This memo covers 6 sheets that contain platinum. Their band gap, ionisation energy and electron affinity come from LDA calculations run in SIESTA and are given in the table that follows. The structures used here were first relaxed with PBE+D3(BJ). The tabulated values were then calculated on those fixed structures.

| crystal | form | band gap (eV) | ionisation energy (eV) | electron affinity (eV) |
|---|---|---|---|---|
| PtO2 | 2 layers | 1.39 | 7.275 | 5.9 |
| PtSnSe2S2 | 3 layers | 0.36 | 5.485 | 5.1 |
| HfPtSe4 | 2 layers | 0.39 | 5.517 | 5.1 |
| PtSe2 | single layer | 1.37 | 6.063 | 4.7 |
| Pt3Se4S2 | single layer | 1.44 | 6.057 | 4.6 |
| Pt4SnSe10 | single layer | 0.96 | 5.714 | 4.8 |

The band gap spans a range from 0.36 eV for PtSnSe2S2 up to 1.44 eV for Pt3Se4S2. In most rows, a higher ionisation energy is paired with a larger band gap. Treat this as a tendency, not a rule. A counterexample: PtO2 (ionisation energy 7.275 eV, band gap 1.39 eV) and Pt3Se4S2 (ionisation energy 6.057 eV, band gap 1.44 eV). The ionisation energy of PtO2 is higher, yet its band gap is smaller.